Calculated values of density of states near the Fermi level and substitution energy across point defects in crystals that contain niobium

The table lists the density of states near the Fermi level and substitution energy of 12 point defects in crystals that contain niobium. We calculate all values with r2SCAN in VASP.

\begin{tabular}{lrrrr}
\hline
crystal & crystal structure & defect & DOS within 0.4 eV of the Fermi level (states/eV per atom) & substitution energy (eV) \\
\hline
Ba2Nb5O9 & P4/mmm & Sb-doped, cell of 32 atoms & 0.21 & 5.1 \\
NbN & WC type & Li-doped, cell of 36 atoms & 0.22 & 2.2 \\
NbSiAs & P4/nmm & In-doped, cell of 24 atoms & 0.25 & 2.0 \\
Ba2TiNbO6 & P4/mmm & F-doped, cell of 30 atoms & 0.26 & -0.3 \\
NbPt2Si3 & Pmc2\_1 & Ta-doped, cell of 24 atoms & 0.29 & 0.3 \\
Nb2C & CdI2 type & Mn-doped, cell of 27 atoms & 0.41 & 1.3 \\
Nb3S4 & P6\_3/m & Te-doped, cell of 28 atoms & 0.43 & 2.6 \\
NbO & Pm-3m & F-doped, cell of 24 atoms & 0.45 & 1.8 \\
Nb4WMo3 & P4/mmm & Ta-doped, cell of 32 atoms & 0.74 & 0.3 \\
Nb3Si & Pm-3n & Ta-doped, cell of 32 atoms & 1.01 & 0.2 \\
TaNbRu6 & P4/mmm & Pd-doped, cell of 32 atoms & 1.04 & -0.4 \\
Nb3Sn & Pm-3n & Hf-doped, cell of 32 atoms & 1.09 & 0.1 \\
\hline
\end{tabular}

Hf-doped Nb3Sn has the highest density of states near the Fermi level in the table (1.09 states/eV per atom), and Sb-doped Ba2Nb5O9 has the lowest density of states near the Fermi level (0.21 states/eV per atom). A higher substitution energy mostly goes with a lower density of states near the Fermi level in this set. The trend does not hold for F-doped NbO and F-doped Ba2TiNbO6. Although the substitution energy of F-doped NbO is higher (1.8 eV against -0.3 eV), its density of states near the Fermi level is higher (0.45 states/eV per atom against 0.26 states/eV per atom). For the 3 entries that contain oxygen, the average density of states near the Fermi level comes to 0.31 states/eV per atom, while the remaining entries average 0.61 states/eV per atom. We consider only neutral defects, and their energies use the pure elements as reference for added or removed atoms.